For 13 crystals of space group P4/m we calculated the formation energy and elastic constant C12 with PBEsol, using the unnamed code, and collected the results in the table below.

\begin{tabular}{lrr}
\hline
crystal & formation energy (eV/atom) & C12 (GPa) \\
\hline
Ta2Al3 & -0.2359 & 95 \\
Li2TiWO6 & -2.4358 & 104 \\
Li2WPbO6 & -1.6559 & 105 \\
Li2NbVO6 & -2.3508 & 108 \\
Li2ZrWO6 & -2.4878 & 109 \\
Li2WSiO6 & -2.2716 & 110 \\
Li2HfWO6 & -2.5134 & 110 \\
Li2TaNbO6 & -2.5992 & 111 \\
Li2WGeO6 & -1.9760 & 112 \\
Li2WSnO6 & -1.9620 & 113 \\
Li2NbBiO6 & -1.7797 & 116 \\
Li2NbSbO6 & -2.0542 & 122 \\
Ti4NbRu5 & -0.6484 & 179 \\
\hline
\end{tabular}

The formation energy ranges from −2.5992 eV/atom for Li2TaNbO6 to −0.2359 eV/atom for Ta2Al3. In this table the formation energy and the elastic constant C12 show no clear relation. The formation energy increases steadily as one element moves down its group of the periodic table: Li2WSiO6 −2.2716 eV/atom, Li2WGeO6 −1.9760 eV/atom, Li2WSnO6 −1.9620 eV/atom, Li2WPbO6 −1.6559 eV/atom.